# Mean nearest-neighbour distance and layer spacing of sheets that contain tungsten

The table below lists the mean nearest-neighbour distance and layer spacing of 8 sheets that contain tungsten, all calculated with rev-vdW-DF2 in VASP 6.6.1.

```
crystal,form,mean nearest-neighbour distance (Å),layer spacing (Å)
WTeS,"turned 180°, S over Te",2.533,7.22
WTeSe,4 layers,2.616,6.74
WSe2,4 layers,2.545,6.55
WMoSeS3,2 layers,2.429,6.30
WS2,"parallel, S over a hollow",2.416,6.21
ReW2S6,2 layers,2.410,6.19
NbW3SeS7,2 layers,2.429,6.12
PdWO4,2 layers,1.949,4.10
```

The mean nearest-neighbour distance ranges from 1.949 Å for PdWO4 up to 2.616 Å for WTeSe. On the whole, the layer spacing follows the mean nearest-neighbour distance: where the mean nearest-neighbour distance is larger, the layer spacing tends to be larger too. NbW3SeS7 and WS2 break the pattern: NbW3SeS7 has the larger mean nearest-neighbour distance of the two (2.429 Å versus 2.416 Å), and still its layer spacing (6.12 Å) is smaller than that of WS2 (6.21 Å).